**Crystals that contain zinc: minimum direct gaps**

This table reports calculated minimum direct gaps for 18 crystals that contain zinc. The calculations were made with HSE06 in VASP 6.6.1. The crystal structures were relaxed beforehand with a different method, r2SCAN. The mean atomic mass follows directly from the formula and does not depend on the calculations.

\begin{tabular}{lrrr}
\hline
crystal & structure & mean atomic mass (u) & minimum direct gap (eV) \\
\hline
ZnCd4Te4Se & R3m & 110 & 1.27 \\
Mg5Zn2Se7 & Immm & 58 & 1.48 \\
ZnCu2GeS4 & I-42m & 49 & 1.69 \\
ZnP2 & Pna2\_1 & 42 & 2.58 \\
ZnCd2Te3 & P3m1 & 112 & 1.57 \\
ZnAlAsS & R3m & 50 & 2.28 \\
Mg2Zn5CdO8 & Cm & 38 & 2.47 \\
KZnP & P6\_3/mmc & 45 & 1.68 \\
Mg3Zn2O5 & Immm & 28 & 4.84 \\
ZnBeSe2 & Pmn2\_1 & 58 & 3.40 \\
ZnCd2Te3 & Imm2 & 112 & 1.66 \\
Zn2CdSeS2 & I-4m2 & 64 & 2.43 \\
ZnSiO3 & R3m & 28 & 4.44 \\
Zn2BeTeSe2 & P3m1 & 71 & 2.37 \\
ZnBeS2 & P-4m2 & 35 & 4.21 \\
ZnCd3S4 & P-43m & 66 & 2.34 \\
Zn2CdSe3 & P3m1 & 80 & 1.85 \\
ZnAg2GeSe2S2 & Fmm2 & 72 & 1.07 \\
\hline
\end{tabular}

At 4.84 eV, the minimum direct gap of Mg3Zn2O5 is the largest in the set. The smallest minimum direct gap belongs to ZnAg2GeSe2S2, with 1.07 eV. Where one crystal has a higher mean atomic mass than another, its minimum direct gap is in most cases smaller.

Compared with KZnP, Zn2CdSeS2 has a higher mean atomic mass, 64 u against 45 u. Its minimum direct gap, however, is larger: 2.43 eV for Zn2CdSeS2 and 1.68 eV for KZnP. Crystals that contain oxygen, of which there are 3, average 3.92 eV in minimum direct gap, while the others average 2.13 eV.